Volume per atom, Poisson's ratio and elastic constant C44 for crystals that contain phosphorus

Using VASP with PBEsol, we calculated the volume per atom, Poisson's ratio and elastic constant C44 of 9 crystals that contain phosphorus, and the results are collected in the table.

| crystal | volume per atom (Å³) | Poisson's ratio | C44 (GPa) |
|---|---|---|---|
| KNa2P (Heusler) | 23.0 | 0.250 | 17.1 |
| GaPO4 (I-4) | 15.1 | 0.190 | 17.8 |
| In4GeP2Te (I-42m) | 28.6 | 0.300 | 30.8 |
| SrCa2P2 (P-3m1) | 27.8 | 0.269 | 35.7 |
| Ga3SbP2 (P3m1) | 22.7 | 0.253 | 36.7 |
| Ga2InP3 (P3m1) | 21.8 | 0.261 | 38.5 |
| AlGa4AsP4 (R3m) | 20.7 | 0.249 | 43.6 |
| WP (I4_1md) | 14.3 | 0.296 | 115.0 |
| TiTaMoP3 (P3m1) | 14.8 | 0.255 | 189.1 |

Volume per atom and elastic constant C44 tend to move in opposite directions here: where the volume per atom is larger, the elastic constant C44 is usually lower. Consider Ga3SbP2 and GaPO4. Although the volume per atom of Ga3SbP2 is larger (22.7 Å³ against 15.1 Å³), its elastic constant C44 is higher: 36.7 GPa against 17.8 GPa. Also against the trend: In4GeP2Te has a larger volume per atom than KNa2P (28.6 Å³ vs. 23.0 Å³) but a higher elastic constant C44 (30.8 GPa vs. 17.1 GPa).